Films with (001) faces, mean nearest-neighbour distance, ionisation energy and minimum direct gap

Listed below are mean nearest-neighbour distance, ionisation energy and minimum direct gap of 8 films with (001) faces. All values were calculated with r2SCAN using the unnamed code.

```
crystal       crystal structure                     film  mean nearest-neighbour distance (Å)  ionisation energy (eV)  minimum direct gap (eV)
ScN(001)              rock salt                   13.4 Å                                2.205                   3.685                    0.353
PbS(001)              rock salt                   11.8 Å                                2.705                   4.644                    1.762
Ga2O3(001)                 C2/m                   22.6 Å                                1.851                   7.063                    1.764
NbGaO4(001)                P2/c                    9.9 Å                                1.884                   7.211                    3.051
TiO2(001)                rutile                    5.8 Å                                1.789                   7.126                    3.174
Al2O3(001)                 C2/m                   11.0 Å                                1.760                   6.851                    3.600
NaAgCl2(001)                  –  11 Å, Na at the surface                                2.754                   5.036                    3.730
SiO2(001)              P4_12_12                   21.1 Å                                1.599                   8.352                    4.552
```

As a rule, though not in every case, the crystals with a larger mean nearest-neighbour distance have a lower ionisation energy. The tendency fails for NbGaO4(001) and Al2O3(001): mean nearest-neighbour distance 1.884 Å against 1.760 Å, ionisation energy 7.211 eV against 6.851 eV. The crystal with the larger mean nearest-neighbour distance, NbGaO4(001), has the higher ionisation energy. NaAgCl2(001) and ScN(001) are also an exception: NaAgCl2(001) has the larger mean nearest-neighbour distance (2.754 Å against 2.205 Å), yet its ionisation energy is higher (5.036 eV against 3.685 eV). At the ends of the mean nearest-neighbour distance range stand SiO2(001), with 1.599 Å, and NaAgCl2(001), with 2.754 Å.